### Maximum zone-centre phonon frequency without LO shift, bulk modulus and longitudinal speed of sound computed for crystals of space group C2/m

The table below lists the maximum zone-centre phonon frequency without LO shift, bulk modulus and longitudinal speed of sound of 8 crystals of space group C2/m, calculated with PET-OMat-S in UPET 0.3.1. Note on the columns: the mean atomic mass is obtained from the formula, not from the calculations.

| crystal | max. phonon at Γ, no LO shift (cm⁻¹) | bulk modulus (GPa) | mean atomic mass (u) | longitudinal speed of sound (km/s) |
|---|---|---|---|---|
| Ta5WC6 | 655.0 | 328 | 96.72 | 6.2 |
| Ta3NbC4 | 654.9 | 309 | 85.47 | 6.6 |
| TaNb4C5 | 625.9 | 290 | 61.26 | 7.5 |
| PdIr4 | 200.3 | 285 | 175.06 | 5.0 |
| Sc5ZrN6 | 613.2 | 204 | 33.34 | 9.3 |
| Co2Cu | 278.2 | 177 | 60.47 | 5.6 |
| NiCu4 | 254.2 | 156 | 62.58 | 5.1 |
| FeCo6Pt7 | 236.3 | 137 | 126.79 | 4.1 |

Crystals with a higher longitudinal speed of sound tend to have a higher maximum zone-centre phonon frequency without LO shift as well. The trend does not hold for every pair. Sc5ZrN6 has the higher longitudinal speed of sound (9.3 km/s against 6.2 km/s), yet its maximum zone-centre phonon frequency without LO shift is lower than that of Ta5WC6 (613.2 cm⁻¹ against 655.0 cm⁻¹).